Calculated formation energy and shear modulus of crystals of space group P31m

For each of 10 crystals of space group P31m, the table shows the formation energy and shear modulus. These are calculated values (PET-OMAD-S, UPET 0.3.1).

| crystal | formation energy (eV/atom) | shear modulus (GPa) |
|---|---|---|
| Sr3Zn6Sb5As | −0.50 | 16 |
| In6Sb3AsP2 | −0.09 | 21 |
| AlGa2In3As6 | −0.25 | 29 |
| In6PN5 | 0.01 | 45 |
| Al2In3BN6 | −0.43 | 77 |
| Mg2ZnSi3N6 | −0.86 | 89 |
| Ga6PN5 | −0.48 | 90 |
| Al6PN5 | −1.22 | 92 |
| ZrHf3Ti2C3N3 | −1.28 | 136 |
| Zr2Hf3TiC3N3 | −1.31 | 137 |

- Where the formation energy is higher, the shear modulus is usually lower.
- In6PN5 and Sr3Zn6Sb5As are an exception. In6PN5 has a higher formation energy than Sr3Zn6Sb5As (0.01 eV/atom and −0.50 eV/atom), but a higher shear modulus (45 GPa and 16 GPa).
- Along Al6PN5 −1.22 eV/atom, Ga6PN5 −0.48 eV/atom, In6PN5 0.01 eV/atom, where only one element changes down its group, the formation energy climbs step by step.